### Outward shift of the neighbours, defect formation energy and maximum shift of a host atom for a set of point defects in crystals that contain oxygen

This table contains outward shift of the neighbours, defect formation energy and maximum shift of a host atom of 7 point defects in crystals that contain oxygen. The values come from PET-OMat-S calculations run in UPET.

```
crystal,crystal structure,defect,mean outward shift of neighbours (Å),defect formation energy (eV),max. shift of a host atom (Å)
TiPbBi2O6,R3,"Bi vacancy (site 2 of 2), cell of 29 atoms",0.274,3.8,0.49
Na2TaNbO6,R-3,"Na-on-Nb antisite, cell of 40 atoms",0.147,12.4,0.36
Li2TiO3,Immm,"Ti-on-Li antisite, cell of 30 atoms",-0.072,-0.3,0.16
GaCuO2,P6_3/mmc,"Ga vacancy, −1% biaxial strain in the (0001) plane, cell of 31 atoms",0.129,6.4,0.13
Al2GaInO6,R3,"Ga-on-Al antisite (site 2 of 2), cell of 40 atoms",0.057,2.9,0.07
TaNbO5,C2/m,"Nb-on-Ta antisite, cell of 28 atoms",0.014,1.2,0.04
MgZn2O3,P3m1,"Mg-on-Zn antisite (site 1 of 2), +0.75% biaxial strain in the (0001) plane, cell of 24 atoms",-0.017,-2.4,0.03
```

- The data show a tendency for outward shift of the neighbours to increase with defect formation energy: entries with a higher defect formation energy mostly have a larger outward shift of the neighbours.
- The tendency does not hold for the Na-on-Nb antisite in Na2TaNbO6 compared with the Bi vacancy in TiPbBi2O6. With defect formation energy values of 12.4 eV and 3.8 eV, their outward shifts of the neighbours are 0.147 Å and 0.274 Å, so the outward shift of the neighbours of the Na-on-Nb antisite in Na2TaNbO6 is smaller.
- The Na-on-Nb antisite in Na2TaNbO6 has the highest defect formation energy, at 12.4 eV. The Mg-on-Zn antisite in MgZn2O3 has the lowest, at -2.4 eV.

The energies below are for neutral defects and assume that atoms are exchanged with the pure elements.